The following table covers 7 crystals of space group Pnnm that contain sulfur and gives their lattice parameter a and band gap as calculated with PBEsol in GPAW.

| crystal | a (Å) | band gap (eV) |
|---|---|---|
| LiAuS2 | 6.161 | 0.900 |
| LiAgS2 | 6.082 | 0.370 |
| LiCuS2 | 5.834 | 0.343 |
| PtS2 | 5.247 | 0.000 |
| IrS2 | 4.780 | 0.000 |
| MnS2 | 4.633 | 0.000 |
| TaS2 | 5.593 | 0.000 |

In general, where the band gap is larger, the lattice parameter a is larger too. LiAuS2 tops the table in lattice parameter a with 6.161 Å. MnS2 sits at the bottom with 4.633 Å.